The density of states near the Fermi level, c-axis product of resistivity and mean free path, longitudinal speed of sound and basal-plane Drude plasma energy of 10 crystals of three elements are given in the table below. None of these values is measured: each was calculated with PBEsol in the unnamed plane-wave code.

| crystal | DOS within 0.2 eV of the Fermi level (states/eV per atom) | c-axis product of resistivity and mean free path (×10⁻¹⁶ Ω m²) | longitudinal speed of sound (km/s) | basal-plane Drude plasma energy (eV) |
|---|---|---|---|---|
| TiCuAg (P3m1) | 0.8 | 12.424 | 4.5 | 5.287 |
| Ti3Al2W (P4/mmm) | 0.7 | 28.019 | 5.8 | 3.174 |
| Al2PtW (P4/mmm) | 0.5 | 7.411 | 5.1 | 6.090 |
| AlCo2W (P4/mmm) | 0.5 | 13.716 | 6.2 | 4.835 |
| HfTiN2 (R3m) | 0.4 | 12.542 | 6.3 | 4.534 |
| ZrMoN (P3m1) | 0.3 | 14.662 | 6.8 | 4.367 |
| InCuAu2 (I4/mmm) | 0.3 | 7.897 | 3.4 | 8.714 |
| ZrSi2N3 (P-3m1) | 0.3 | 232.785 | 9.1 | 7.203 |
| TaAlC2 (R-3m) | 0.2 | 17.827 | 7.0 | 5.093 |
| NbAlC2 (P-6m2) | 0.1 | 52.940 | 8.5 | 1.985 |

- There is a general tendency for the longitudinal speed of sound to be higher where the c-axis product of resistivity and mean free path is larger.
- Ti3Al2W and HfTiN2 are a case where the tendency fails, since Ti3Al2W has the larger c-axis product of resistivity and mean free path (28.019 ×10⁻¹⁶ Ω m² compared with 12.542 ×10⁻¹⁶ Ω m²) but a longitudinal speed of sound that is lower (5.8 km/s compared with 6.3 km/s).
- ZrSi2N3 comes out with the highest longitudinal speed of sound in the table, 9.1 km/s, whilst InCuAu2 has the lowest longitudinal speed of sound, 3.4 km/s.
- Taking the 3 crystals that contain nitrogen on their own gives a mean longitudinal speed of sound of 7.4 km/s, while the rest of the table averages 5.8 km/s.